## Band gap, density and volume per atom for a set of crystals of space group Imm2 that contain selenium

This table contains band gap, density and volume per atom of 6 crystals of space group Imm2 that contain selenium. The values come from PBE calculations run in VASP.

| crystal | band gap (eV) | density (g/cm³) | volume per atom (Å³) |
|---|---|---|---|
| Be2Se3 | 0.0 | 4.38 | 19.4 |
| Be3TeSe2 | 2.1 | 4.52 | 19.1 |
| Be3Te2Se | 1.9 | 4.79 | 20.8 |
| Cd3SeS2 | 0.8 | 4.87 | 27.3 |
| Zn2BeSe3 | 1.9 | 4.88 | 21.4 |
| Pb3TeSe2 | 0.6 | 7.75 | 32.4 |

A higher density mostly goes with a larger volume per atom in this table. Compared with Be2Se3, Be3TeSe2 has a higher density (4.52 g/cm³ against 4.38 g/cm³) but a smaller volume per atom (19.1 Å³ against 19.4 Å³), contrary to the tendency. The relation used throughout: density = mean atomic mass / volume per atom, times 1.6605 to convert from u/Å³ to g/cm³.